**Point defects in crystals that contain zinc, distance to the site's neighbours and maximum gap near the Fermi level**

For 9 point defects in crystals that contain zinc we now have distance to the site's neighbours and maximum gap near the Fermi level, calculated at the PW91 level in SIESTA. They are all in the table.

| crystal | crystal structure | defect | mean distance to neighbours (Å) | max. gap near the Fermi level (eV) |
|---|---|---|---|---|
| Zn2HgS3 | P6_3mc | Al-doped, cell of 36 atoms | 2.309 | 0.594 |
| MgZn2Cd3S6 | P3m1 | Li-doped, cell of 36 atoms | 2.404 | 1.595 |
| ZnPbO2 | P4/nmm | 12.5% Al, +2% biaxial strain in the (001) plane | 1.882 | 0.477 |
| Zn8SeS7 | Pm | 12.5% Al | 2.344 | 1.749 |
| ZnS | Imm2 | 25% P, +0.75% biaxial strain in the (110) plane | 2.327 | 2.192 |
| CdZnS2 | P3m1 | Al-doped, cell of 36 atoms | 2.380 | 1.420 |
| RbZnF3 | cubic perovskite | Al-doped, cell of 40 atoms | 1.872 | 3.823 |
| Zn2SeS | Pmn2_1 | 12.5% As | 2.432 | 1.292 |
| Li2ZnCdP2 | R3m | 14.3% Bi | 3.004 | 0.984 |

The maximum gap near the Fermi level runs from 0.477 eV for ZnPbO2 with 12.5% Al up to 3.823 eV for Al-doped RbZnF3. There is no obvious pattern linking maximum gap near the Fermi level to distance to the site's neighbours among these crystals. With distance to the site's neighbours values of 2.309 Å and 2.327 Å, Al-doped Zn2HgS3 and ZnS with 25% P are almost level, yet their maximum gaps near the Fermi level differ clearly (0.594 eV against 2.192 eV).